Crystals of space group Pnma that contain selenium: calculated formation energy, band gap and volume per atom

The table below lists the formation energy, band gap and volume per atom of 6 crystals of space group Pnma that contain selenium, calculated with rVV10 in the unnamed code.

| crystal | formation energy (eV/atom) | band gap (eV) | volume per atom (Å³) |
|---|---|---|---|
| Sb2Se3 | -0.2467 | 0.75 | 28.86 |
| Se2C | 0.6647 | 1.70 | 28.12 |
| Ga2Se3 | -0.4470 | 0.71 | 26.71 |
| As2Se3 | -0.0878 | 0.47 | 25.75 |
| MoTeSe | -0.3723 | 0.74 | 24.28 |
| Sc2Se3 | -1.5909 | 0.27 | 21.77 |

Of all entries, Sb2Se3 has the largest volume per atom at 28.86 Å³, while Sc2Se3 has the smallest at 21.77 Å³. By and large, volume per atom increases along with band gap across these crystals. One exception: Se2C has the larger band gap (1.70 eV against 0.75 eV for Sb2Se3), yet its volume per atom (28.12 Å³) is smaller than that of Sb2Se3 (28.86 Å³).